Table of band gap and mean nearest-neighbour distance for films with (001) faces that contain oxygen

Below are the band gap and mean nearest-neighbour distance of 8 films with (001) faces that contain oxygen. All values were calculated with PBE using GPAW.

```
crystal        crystal structure                     film  band gap (eV)  mean nearest-neighbour distance (Å)
VO2(001)                  rutile                    7.1 Å           0.00                                1.840
SrMgFeO4(001)                  –  12 Å, Mg at the surface           0.00                                2.022
SiO2(001)               P4_12_12                    8.8 Å           3.64                                1.607
AlPO4(001)                  P2_1                   13.5 Å           4.53                                1.584
ZrO2(001)               I4_1/amd                   16.2 Å           3.10                                2.078
MnFeO2(001)             I4_1/amd                    6.7 Å           0.00                                2.153
SrFePbO4(001)                  –  12 Å, Pb at the surface           0.00                                2.093
TiO2(001)                      –    7 Å, O at the surface           1.69                                1.940
```

A mean band gap of 0.00 eV is found for the 3 crystals that contain iron, against 2.59 eV for the others. Mean nearest-neighbour distance and band gap tend to move in opposite directions here: a larger band gap mostly comes with a smaller mean nearest-neighbour distance. One exception is ZrO2(001): its band gap is larger than that of VO2(001) (3.10 eV against 0.00 eV), yet its mean nearest-neighbour distance is larger (2.078 Å against 1.840 Å).